Films that contain magnesium compared by minimum direct gap and ionisation energy

What follows is a table of 7 films that contain magnesium. For each, the minimum direct gap and ionisation energy come from calculations with HSE06+D3(BJ), carried out in VASP. The atomic positions and cell shapes come from an earlier relaxation with PBE, a different method from the one used for the values themselves.

```
crystal,crystal structure,film,minimum direct gap (eV),ionisation energy (eV)
Na2MgPb(10-10),P6_3/mmc,4.5 Å,0.5,2.9
BaMg2Sb2(10-11),P-3m1,14.9 Å,1.4,5.0
Mg3ZnO4(010),C2/m,7.6 Å,2.7,5.6
MgPbO2(100),P4/nmm,9.6 Å,2.3,5.7
MgO(001),rock salt,17.0 Å,5.0,6.4
CaMgH4(100),P2_1/m,17.3 Å,4.1,6.5
MgZnO2(11-20),P3m1,4.9 Å,3.8,6.8
```

The ionisation energy and the minimum direct gap are broadly linked, in that crystals with a higher ionisation energy mostly show a larger minimum direct gap. The tendency does not hold everywhere. Compared with MgO(001), MgZnO2(11-20) has a higher ionisation energy (6.8 eV against 6.4 eV) but a smaller minimum direct gap (3.8 eV against 5.0 eV). If we separate the 4 crystals that contain oxygen from the rest, the mean ionisation energy comes to 6.1 eV for that group and 4.8 eV for the others.